## Table of surface energy and mean nearest-neighbour distance: films with (001) faces

This table holds calculated surface energy and mean nearest-neighbour distance for 7 films with (001) faces. The calculations were done in UPET at the PET-OMat-S level.

| crystal | crystal structure | film | surface energy (J/m²) | mean nearest-neighbour distance (Å) |
|---|---|---|---|---|
| CdSe(001) | rock salt | 8.6 Å | 0.243 | 2.8212 |
| HfSnSe4(001) | I4_1/a | 6.9 Å | 0.313 | 2.6479 |
| Sn(001) | I4_1/amd | 11.1 Å | 0.377 | 3.0353 |
| ZnAs(001) | Pbca | 3.8 Å | 0.403 | 2.3905 |
| Cu3Au2(001) | C2/m | 11.1 Å | 1.149 | 2.5782 |
| Ni3Pt2(001) | C2/m | 12.6 Å | 2.140 | 2.5285 |
| Ti2VC3(001) | Immm | 4.5 Å | 3.337 | 2.0771 |

The mean nearest-neighbour distance ranges from 2.0771 Å for Ti2VC3(001) to 3.0353 Å for Sn(001). On the whole, a larger mean nearest-neighbour distance goes together with a lower surface energy in this table. One exception is Sn(001). Its mean nearest-neighbour distance is larger than that of CdSe(001) (3.0353 Å against 2.8212 Å), and still its surface energy, at 0.377 J/m², is higher than that of CdSe(001), at 0.243 J/m².